For 13 crystals of space group Cm, shear modulus and transverse speed of sound were calculated with PBEsol using VASP. The results are given below.

```
crystal        shear modulus (GPa)  transverse speed of sound (km/s)
TaNbP4                         115                               4.0
Y2SiGeO7                        52                               3.4
Ga4InP5                         48                               3.3
Al2GaIn2P5                      41                               3.3
Al2InAsP2                       39                               3.2
Zn3Al3As2PS3                    38                               3.2
Si2Ge3Sn                        47                               3.2
Al3Ga3SbAs3P2                   41                               3.1
In2SiGeO7                       52                               3.1
AlGaInSb3                       26                               2.3
Mg3ZnSe4                        17                               2.1
Ba2Mg4Bi3As                     25                               2.1
ZnCd3Te2SeS                     17                               1.7
```

The highest transverse speed of sound in the table belongs to TaNbP4 (4.0 km/s), the lowest to ZnCd3Te2SeS (1.7 km/s). On the whole, transverse speed of sound follows shear modulus. Entries with a higher shear modulus mostly show a higher transverse speed of sound. In2SiGeO7 and Al2GaIn2P5 deviate from this tendency. In2SiGeO7 has the higher shear modulus of the two (52 GPa against 41 GPa), yet its transverse speed of sound is lower than that of Al2GaIn2P5 (3.1 km/s against 3.3 km/s). Al3Ga3SbAs3P2 and Zn3Al3As2PS3 also run counter to the tendency. Of the two, Al3Ga3SbAs3P2 has the higher shear modulus (41 GPa versus 38 GPa), while its transverse speed of sound is lower (3.1 km/s versus 3.2 km/s). Averaged over the 6 crystals that contain phosphorus, the transverse speed of sound is 3.4 km/s. Averaged over the rest, it is 2.6 km/s.